For 6 films that contain zirconium, we calculated the ionisation energy, minimum direct gap and electron affinity with revPBE, using GPAW, and gathered the results in the table. These calculations start from structures that had already been relaxed with another method, PBE.

```json
[
  {"crystal": "Zr2HfO6(010)", "crystal structure": "–", "film": "8 Å, Hf at the surface", "ionisation energy (eV)": 3.70, "minimum direct gap (eV)": 1.95, "electron affinity (eV)": 1.75},
  {"crystal": "Zr2Rh2BiSb(11-20)", "crystal structure": "R3m", "film": "4.5 Å", "ionisation energy (eV)": 3.93, "minimum direct gap (eV)": 0.45, "electron affinity (eV)": 3.60},
  {"crystal": "Zr2SnO6(010)", "crystal structure": "–", "film": "8 Å, Sn at the surface", "ionisation energy (eV)": 5.71, "minimum direct gap (eV)": 1.82, "electron affinity (eV)": 3.99},
  {"crystal": "Zr2TiO6(010)", "crystal structure": "–", "film": "8 Å, Ti at the surface", "ionisation energy (eV)": 4.90, "minimum direct gap (eV)": 2.34, "electron affinity (eV)": 2.56},
  {"crystal": "ZrTiO4(010)", "crystal structure": "P2_12_12", "film": "10.3 Å", "ionisation energy (eV)": 6.60, "minimum direct gap (eV)": 2.85, "electron affinity (eV)": 3.75},
  {"crystal": "ZrO2(100)", "crystal structure": "P4_2/nmc", "film": "9.1 Å", "ionisation energy (eV)": 4.92, "minimum direct gap (eV)": 3.07, "electron affinity (eV)": 2.02}
]
```

ZrTiO4(010) has the highest ionisation energy in the table, at 6.60 eV, and Zr2HfO6(010) the lowest, at 3.70 eV. A higher ionisation energy mostly comes with a larger electron affinity. Compare ZrO2(100) with Zr2Rh2BiSb(11-20). ZrO2(100) has a higher ionisation energy, 4.92 eV against 3.93 eV, and still its electron affinity, at 2.02 eV, is smaller than that of Zr2Rh2BiSb(11-20), at 3.60 eV.